## Net spin moment per atom and formation energy across crystals of space group C2

This brief covers 19 crystals of space group C2. The net spin moment per atom and formation energy in the table come from my PBE+U calculations in VASP. The column for mean atomic mass is derived from each formula, not computed.

```
crystal       net moment per atom (μB)  mean atomic mass (u)  formation energy (eV/atom)
LiV5Cu6O12                        0.33                  34.8                       -1.63
Mn9Ni3O16                         0.11                  33.1                       -1.83
Mn2ZnCo2O8                        0.54                  32.4                       -1.55
Ca2Co2CuO5                        0.59                  34.2                       -1.98
MnCr5O12                          0.72                  28.2                       -1.86
LiFeAs2O7                         0.00                  29.5                       -1.83
SrMnBiO4                          0.57                  59.4                       -2.14
ZrZnNiO4                          0.14                  39.9                       -2.37
Ba6MnCo3O12                       0.27                  56.7                       -2.33
Ca4MnFe8O17                       0.50                  31.1                       -2.18
LaCo3B4O12                        0.20                  27.5                       -2.36
SrVZnF7                           0.20                  33.7                       -3.32
NbFe6Pb4O16                       0.03                  56.0                       -1.72
Co2Si4Pb3O14                      0.35                  46.8                       -2.32
La8MnNi3O17                       0.31                  55.7                       -3.09
Cr9Cu3O16                         0.89                  32.7                       -2.02
SrEu3Si2Ge6                       0.00                  86.3                       -0.42
CaV2SiO6                          0.40                  26.6                       -2.95
BaFeCoF7                          0.00                  38.5                       -3.06
```

The mean atomic mass does not follow the formation energy in any clear way here. Of all entries, SrEu3Si2Ge6 shows the highest formation energy, -0.42 eV/atom. At the other end is SrVZnF7, with -3.32 eV/atom. I note that Ba6MnCo3O12 and LaCo3B4O12 are close in formation energy, -2.33 eV/atom versus -2.36 eV/atom, yet far apart in mean atomic mass, 56.7 u versus 27.5 u.